### The lattice parameter a, net spin moment per atom and band gap on the k-point mesh of crystals of space group P6_3/mmc that contain fluorine

Below are calculated values of the lattice parameter a, net spin moment per atom and band gap on the k-point mesh for 10 crystals of space group P6_3/mmc that contain fluorine. The method is PBE+U, and the program is VASP 6.6.1. A gap below 0.1 eV counts as zero.

| crystal | a (Å) | net moment per atom (μB) | gap on the k-point mesh (eV) |
|---|---|---|---|
| K3Co2F9 | 5.92 | 0.571 | 1.83 |
| CsK2Ni2F9 | 6.11 | 0.429 | 2.18 |
| K3FeCo2F9 | 5.96 | 0.667 | 2.45 |
| Rb3ZnFe2F9 | 6.09 | 0.533 | 2.77 |
| Cs3ZnFe2F9 | 6.26 | 0.000 | 3.20 |
| CsFeF3 | 6.30 | 0.533 | 3.45 |
| RbK2Mn3F9 | 6.11 | 0.000 | 3.89 |
| CsMnF3 | 6.33 | 0.000 | 4.39 |
| Cs3ZnNi2F9 | 6.15 | 0.267 | 4.73 |
| Cs3MnNi2F9 | 6.20 | 0.000 | 4.78 |

The table shows an inverse link. A larger net spin moment per atom mostly comes with a smaller band gap on the k-point mesh. Cs3ZnNi2F9 and Cs3ZnFe2F9 go against this tendency. The net spin moment per atom of Cs3ZnNi2F9 is larger, 0.267 μB against 0.000 μB. Yet its band gap on the k-point mesh is larger, 4.73 eV against 3.20 eV.